This table lists mean nearest-neighbour distance, formation energy, elastic constant C44 and elastic constant C33 for 12 crystals of space group I4mm that contain platinum. All values were calculated with PET-OMat-S in UPET.

| crystal | mean nearest-neighbour distance (Å) | formation energy (eV/atom) | C44 (GPa) | C33 (GPa) |
|---|---|---|---|---|
| SrPtSn3 | 2.85 | -0.616 | 14 | 86 |
| YCdPt | 2.95 | -0.761 | 25 | 119 |
| LaNiPtSi2 | 2.53 | -0.878 | 67 | 170 |
| SrPtSi3 | 2.61 | -0.652 | 58 | 170 |
| Fe2NiPt2 | 2.51 | -0.081 | 96 | 200 |
| CoNiPtSi6 | 2.35 | -0.422 | 42 | 201 |
| FeCoPt | 2.51 | -0.078 | 82 | 202 |
| CoCuPt | 2.56 | -0.013 | 109 | 213 |
| AlCuPt | 2.58 | -0.579 | 85 | 216 |
| FeNiPt | 2.50 | -0.107 | 103 | 236 |
| FeNi3Pt | 2.52 | -0.042 | 109 | 245 |
| Fe2Ni2Pt | 2.53 | -0.092 | 112 | 263 |

The formation energy ranges from -0.878 eV/atom for LaNiPtSi2 to -0.013 eV/atom for CoCuPt. Crystals with a higher formation energy mostly have a higher elastic constant C44 as well. SrPtSn3 and LaNiPtSi2 run against this tendency. The formation energy of SrPtSn3 is higher, at -0.616 eV/atom against -0.878 eV/atom. Yet its elastic constant C44 is lower, at 14 GPa against 67 GPa. FeCoPt and FeNiPt likewise break the pattern. The formation energy is higher for FeCoPt (-0.078 eV/atom) than for FeNiPt (-0.107 eV/atom). The elastic constant C44 of FeCoPt (82 GPa) is still lower than that of FeNiPt (103 GPa). For the 5 crystals that contain iron, the formation energy averages -0.080 eV/atom. For all others it averages -0.560 eV/atom.